### Crystals of space group P3m1 that contain carbon and their calculated density and volume per atom

I ran PBEsol calculations in VASP for 7 crystals of space group P3m1 that contain carbon, and the table gives the resulting density and volume per atom. For clarity, the mean atomic mass is derived from the formula and is not a calculated result.

| crystal | density (g/cm³) | volume per atom (Å³) | mean atomic mass (u) |
|---|---|---|---|
| ZrV5CN5 | 6.6 | 8.98 | 35.66 |
| Ge3Pb2C3 | 8.2 | 16.92 | 83.54 |
| Hf2TaSi3C6 | 7.6 | 12.64 | 57.85 |
| Zr2TaSi3C6 | 5.6 | 12.78 | 43.31 |
| Si3Ge5Pb3C | 6.3 | 23.92 | 90.08 |
| Si3C5 | 3.3 | 9.05 | 18.04 |
| Ti2TaSi3C6 | 5.1 | 11.74 | 36.08 |

The largest volume per atom in the table belongs to Si3Ge5Pb3C (23.92 Å³), and the smallest to ZrV5CN5 (8.98 Å³). As a rule, though not without exceptions, a larger volume per atom goes together with a higher mean atomic mass in this table. Compare Zr2TaSi3C6 with Hf2TaSi3C6. The volume per atom is 12.78 Å³ for Zr2TaSi3C6 and 12.64 Å³ for Hf2TaSi3C6, so it is larger for Zr2TaSi3C6, yet the mean atomic mass of Zr2TaSi3C6, 43.31 u, is lower than the 57.85 u of Hf2TaSi3C6. Along Ti2TaSi3C6 11.74 Å³, Zr2TaSi3C6 12.78 Å³, Hf2TaSi3C6 12.64 Å³, where a single element moves down its group, the volume per atom goes up at some steps and down at others. It should be kept in mind that such calculations do not show whether every one of these crystals can be made. Some are known only as hypothetical structures.